**Calculated minimum direct gaps for crystals that contain chlorine**

Below are 12 crystals that contain chlorine. Their minimum direct gaps come from optB88-vdW calculations carried out in CP2K. Before these calculations, the crystal structures had been relaxed with PBE+D3(BJ). The mean atomic mass needs no calculation beyond the formula itself.

```
crystal             mean atomic mass (u)  minimum direct gap (eV)
ZrCl4 (P2/c)                          47                     3.60
Ag2PH2Cl (Pm)                         47                     0.97
Ti2Cd2P3Cl3 (C2/m)                    52                     0.62
SnCl4 (P2/c)                          52                     2.20
HfCl2F2 (Cmmm)                        57                     3.28
Zr2Cd2P3Cl3 (C2/m)                    61                     0.80
ZrHfN2Cl2 (R3m)                       61                     2.32
HfCl4 (P2/c)                          64                     3.99
SbI3Cl8 (P-1)                         66                     0.91
ZrHf3N4Cl4 (Cm)                       69                     2.46
Au2PH2Cl (Pm)                         77                     0.64
Re3Se4Cl (P-1)                       114                     1.23
```

The minimum direct gap ranges from 0.62 eV for Ti2Cd2P3Cl3 to 3.99 eV for HfCl4. In this table, the minimum direct gap and the mean atomic mass show no clear relation. A mean minimum direct gap of 0.76 eV holds for the 4 crystals that contain phosphorus, against 2.50 eV for the rest.